## Bulk modulus and linear thermal expansion coefficient at 300 K of crystals of space group Cmcm

Below are PET-OMAD-S values of bulk modulus and linear thermal expansion coefficient at 300 K for 9 crystals of space group Cmcm, obtained with UPET.

\begin{tabular}{lrr}
\hline
crystal & bulk modulus (GPa) & linear thermal expansion at 300 K (×10⁻⁶/K) \\
\hline
InCl & 22 & 43.37 \\
CaGa & 37 & 24.52 \\
YGe & 81 & 11.05 \\
VAlO4 & 110 & 6.09 \\
HfSi2 & 133 & 8.76 \\
ZrSi & 133 & 8.43 \\
HfSi & 142 & 8.78 \\
TiSi & 144 & 8.62 \\
HfPt & 181 & 8.00 \\
\hline
\end{tabular}

Among these crystals, InCl shows the largest linear thermal expansion coefficient at 300 K and VAlO4 the smallest, with 43.37 ×10⁻⁶/K and 6.09 ×10⁻⁶/K. Where the linear thermal expansion coefficient at 300 K is larger, the bulk modulus is usually lower. One departure: HfSi exceeds VAlO4 in linear thermal expansion coefficient at 300 K (8.78 ×10⁻⁶/K against 6.09 ×10⁻⁶/K), while its bulk modulus of 142 GPa is higher than the 110 GPa of VAlO4.